Computed density of states near the Fermi level and Fermi velocity of crystals of two elements

We run PBEsol calculations in FLEUR MaX-R8.1 on 11 crystals of two elements and collect their density of states near the Fermi level and Fermi velocity in the table below. The structures we start from come out of an earlier relaxation with PBE, not with the method used here. We work out the mean atomic mass from the formula, so it isn't a result of the calculations.

```
crystal     structure  DOS within 0.2 eV of the Fermi level (states/eV per atom)  mean Fermi velocity (×10⁵ m/s)  mean atomic mass (u)
Si2Sn    antifluorite                                                      0.606                          10.358                  58.3
TiGe        rock salt                                                      0.326                           3.489                  60.2
FeCo             Cmmm                                                      0.875                           3.562                  57.4
Pt2Rh       CdI2 type                                                      1.908                           3.530                 164.4
NbAl          WC type                                                      0.680                           4.782                  59.9
SiGe            I-4m2                                                      0.375                          13.131                  50.4
Co3Ir           P-6m2                                                      1.205                           2.738                  92.3
WP             I4_1md                                                      0.547                           4.664                 107.4
LiAu3          I4/mmm                                                      0.239                          10.640                 149.5
Mo3Si           Fm-3m                                                      0.716                           4.532                  79.0
Ti3Sn      Cu3Au type                                                      1.426                           1.853                  65.6
```

When the density of states near the Fermi level goes up, the Fermi velocity mostly goes down. One exception shows up with NbAl and TiGe: NbAl has the higher density of states near the Fermi level (0.680 states/eV per atom against 0.326 states/eV per atom), and still its Fermi velocity is higher, 4.782 ×10⁵ m/s against 3.489 ×10⁵ m/s. Another pair that doesn't fit is Pt2Rh and Co3Ir. If you put their numbers side by side, the density of states near the Fermi level is 1.908 states/eV per atom for Pt2Rh and 1.205 states/eV per atom for Co3Ir, so Pt2Rh has the higher density of states near the Fermi level. The Fermi velocity, though, is 3.530 ×10⁵ m/s for Pt2Rh and 2.738 ×10⁵ m/s for Co3Ir, which makes it higher for Pt2Rh.